Calculated minimum direct gap and volume per atom for crystals of space group R3m that contain sulfur

Listed are 13 crystals of space group R3m that contain sulfur. For each, minimum direct gap and volume per atom were calculated with vdW-DF-C09, using SIESTA.

| crystal | minimum direct gap (eV) | volume per atom (Å³) |
|---|---|---|
| LiSbSO | 2.00 | 16.12 |
| WS2 | 1.97 | 17.41 |
| WSeS | 1.82 | 18.67 |
| MoS2 | 1.80 | 17.33 |
| Zn5SeS4 | 1.68 | 20.38 |
| MoSeS | 1.65 | 18.61 |
| Zn2SeS | 1.59 | 20.70 |
| Cd5SeS4 | 0.78 | 25.73 |
| Ge2Bi2Te4S | 0.76 | 30.01 |
| Ge2Sb2Te4S | 0.52 | 29.02 |
| Ge2As2Te4S | 0.52 | 26.82 |
| InSb3S6 | 0.31 | 23.35 |
| GeS | 0.30 | 20.00 |

Of all entries, LiSbSO has the largest minimum direct gap, at 2.00 eV, and GeS the smallest, at 0.30 eV. In most cases, the larger the volume per atom, the smaller the minimum direct gap. One exception: volume per atom is 25.73 Å³ for Cd5SeS4 and 20.00 Å³ for GeS, while minimum direct gap is 0.78 eV for Cd5SeS4 and 0.30 eV for GeS, so the minimum direct gap of Cd5SeS4 is larger despite its larger volume per atom. The tendency also fails for Ge2Bi2Te4S relative to InSb3S6. With volume per atom values of 30.01 Å³ and 23.35 Å³, Ge2Bi2Te4S has the larger volume per atom, whereas its minimum direct gap of 0.76 eV is larger than the value of 0.31 eV for InSb3S6. Mean minimum direct gap: 0.53 eV for the 4 crystals that contain germanium, 1.51 eV for the rest.